The table lists electron affinity, band gap and ionisation energy for 9 films with (110) faces. All values were calculated with PBE in SIESTA. The crystal structures used here were relaxed beforehand with PBEsol.

```
crystal           crystal structure             film  electron affinity (eV)  band gap (eV)  ionisation energy (eV)
Ca3BN3(110)                  P4/mmm            7.5 Å                   1.412           1.04                    2.45
SrTe(110)                 rock salt            9.4 Å                   1.847           2.06                    3.91
GaSb(110)               zinc blende           13.0 Å                   3.821           0.52                    4.34
SiGe(110)               zinc blende  3.9 Å, H-capped                   2.695           2.27                    4.97
Na3Li3I2Cl4(110)               P2/m           10.4 Å                   2.279           3.45                    5.73
BN(110)                 zinc blende            7.6 Å                   4.158           2.45                    6.61
Cs2NiF6(110)                  Fm-3m            6.2 Å                   5.397           1.72                    7.11
Mg2As2O7(110)                  C2/m            5.1 Å                   4.097           3.32                    7.42
SiGeO4(110)                  I4_1md            6.5 Å                   5.544           2.87                    8.41
```

Crystals with a higher ionisation energy mostly have a larger electron affinity too. An exception is Na3Li3I2Cl4(110). It has a higher ionisation energy than GaSb(110) (5.73 eV and 4.34 eV), yet a smaller electron affinity (2.279 eV and 3.821 eV). At 8.41 eV, the ionisation energy of SiGeO4(110) is the highest here. The ionisation energy of Ca3BN3(110), 2.45 eV, is the lowest.